# On the band gaps of crystals of space group C222 that contain carbon

Calculations with PBE in Quantum ESPRESSO were made for 6 crystals of space group C222 that contain carbon, and the band gaps obtained from them are listed below. The crystal structures had been relaxed beforehand with PBEsol. The mean atomic mass was not a result of the calculations. It followed directly from the formula. As a rule, PBE underestimates band gaps compared with measurement.

```json
[
  {"crystal": "Sn2CO6", "mean atomic mass (u)": 38.38, "band gap (eV)": 1.73},
  {"crystal": "Hf2CO6", "mean atomic mass (u)": 51.66, "band gap (eV)": 4.43},
  {"crystal": "Ta4Nb4SiCN4", "mean atomic mass (u)": 85.11, "band gap (eV)": 0.00},
  {"crystal": "Si2CO6", "mean atomic mass (u)": 18.24, "band gap (eV)": 6.02},
  {"crystal": "SiC2O6", "mean atomic mass (u)": 16.46, "band gap (eV)": 6.63},
  {"crystal": "Sn2Te6C", "mean atomic mass (u)": 112.78, "band gap (eV)": 0.00}
]
```

The mean atomic mass and the band gap largely ran against each other: a higher mean atomic mass usually came with a smaller band gap. One exception was Hf2CO6: its mean atomic mass was higher than that of Sn2CO6 (51.66 u against 38.38 u), yet its band gap, 4.43 eV, was larger than the 1.73 eV of Sn2CO6.